The following table gives calculated values for 10 crystals that contain oxygen: the net spin moments per atom, obtained with LDA in Quantum ESPRESSO. Before these calculations, the structures had been relaxed with r2SCAN. Of the listed quantities, the mean atomic mass is the one that does not depend on the calculations, since the formula determines it.

| crystal | net moment per atom (μB) | mean atomic mass (u) |
|---|---|---|
| BaSrMn2O6 (P-6m2) | 0.589 | 43.1 |
| Ti2TaNbO8 (C222) | 0.105 | 41.5 |
| HfTiNbMoO8 (P2) | 0.218 | 45.3 |
| Ti2TaNbO8 (Pmmm) | 0.002 | 41.5 |
| Ba2NbFeO6 (P4/mmm) | 0.403 | 51.9 |
| CrPO4 (Cmcm) | 0.500 | 24.5 |
| La3TiAl2O9 (Cmmm) | 0.035 | 44.2 |
| Ti2CoO4 (spinel) | 0.240 | 31.2 |
| BaCrO3 (cubic perovskite) | 0.384 | 47.5 |
| ZrCrO3 (Pnma) | 0.798 | 38.2 |

The largest net spin moment per atom belongs to ZrCrO3, at 0.798 μB. The smallest net spin moment per atom belongs to Ti2TaNbO8 (Pmmm), at 0.002 μB. No clear connection between the mean atomic mass and the net spin moment per atom can be read from this table. A mean net spin moment per atom of 0.120 μB is found for the 5 crystals that contain titanium, against 0.535 μB for the remaining ones.